Results for crystals of space group P6_3/mmc: elastic constant C13 and maximum zone-centre phonon frequency without LO shift

The table lists elastic constant C13 and maximum zone-centre phonon frequency without LO shift for 11 crystals of space group P6_3/mmc. All values were calculated with PBEsol in the unnamed plane-wave code.

| crystal | C13 (GPa) | max. phonon at Γ, no LO shift (cm⁻¹) |
|---|---|---|
| MoB2 | 168 | 924.94 |
| Sc2Ge | 40 | 270.30 |
| Hf2AsP | 109 | 389.83 |
| ScInS2 | 30 | 360.10 |
| Zr2RuN | 139 | 506.62 |
| Hf2GaC | 77 | 610.69 |
| RbGaTe2 | 18 | 180.47 |
| ZnMoN2 | 137 | 723.86 |
| MnPtGe | 86 | 234.06 |
| MgSc2N | 25 | 483.25 |
| Al2Re | 136 | 439.75 |

Crystals with a higher maximum zone-centre phonon frequency without LO shift mostly have a higher elastic constant C13 too. One exception is MgSc2N against MnPtGe. MgSc2N has the higher maximum zone-centre phonon frequency without LO shift (483.25 cm⁻¹ against 234.06 cm⁻¹), but its elastic constant C13 is lower: 25 GPa against 86 GPa. Hf2GaC against Al2Re is a further exception. For Hf2GaC the maximum zone-centre phonon frequency without LO shift is 610.69 cm⁻¹, for Al2Re it is 439.75 cm⁻¹, so Hf2GaC has the higher maximum zone-centre phonon frequency without LO shift. The elastic constant C13 of Hf2GaC is 77 GPa, which is lower than 136 GPa. The maximum zone-centre phonon frequency without LO shift ranges from 180.47 cm⁻¹ for RbGaTe2 to 924.94 cm⁻¹ for MoB2.